# Notes on change in volume per atom and distance to the site's neighbours of point defects in crystals that contain tellurium

I used the unnamed code with r2SCAN to calculate the change in volume per atom and distance to the site's neighbours of the 16 point defects in crystals that contain tellurium in this table.

```
crystal      crystal structure                                           defect  change in volume (%)  mean distance to neighbours (Å)
HgZnTe2                  I-42d                       Sb-doped, cell of 32 atoms                -0.297                            2.664
GaCuTe2                  I-42d                                           25% Ge                 1.747                            2.763
AlAgSnTe4                  I-4                       Zn-doped, cell of 35 atoms                -1.103                            2.657
MgCu2GeTe4               I-42m                       Pd-doped, cell of 32 atoms                 0.504                            2.628
HgTe               zinc blende                       Bi-doped, cell of 32 atoms                 0.287                            2.813
Cs2MnTe2                  C2/c                        K-doped, cell of 30 atoms                -1.252                            3.950
VAg3Te4                  P-43m                                           25% Bi                -0.942                            2.766
Y4TeSe2                   R-3m                                            25% P                -0.389                            2.789
Cu2HgSnTe4               I-42m                       Li-doped, cell of 40 atoms                -1.204                            2.745
Zr5Te4                    I4/m                       Cl-doped, cell of 27 atoms                -1.598                            2.826
SnPb4Te2Se3                 Cm                        I-doped, cell of 30 atoms                 0.644                            3.418
Te                      P3_221                       Bi-doped, cell of 27 atoms                -0.772                            2.994
GaAgTe2                  I-42d                       Sn-doped, cell of 32 atoms                 2.292                            2.899
GaInCuAgTe4                I-4                                           20% Hg                 0.726                            2.812
CdHg3Te4                  Pmm2                                         8.33% Ga                -0.097                            2.694
ScTe                 NiAs type  5.56% S, +1% biaxial strain in the (0001) plane                -1.056                            2.688
```

Of all entries, K-doped Cs2MnTe2 comes out with the largest distance to the site's neighbours (3.950 Å). The smallest distance to the site's neighbours is that of Pd-doped MgCu2GeTe4, at 2.628 Å. Set side by side, the changes in volume per atom and distances to the site's neighbours of these crystals show no clear pattern.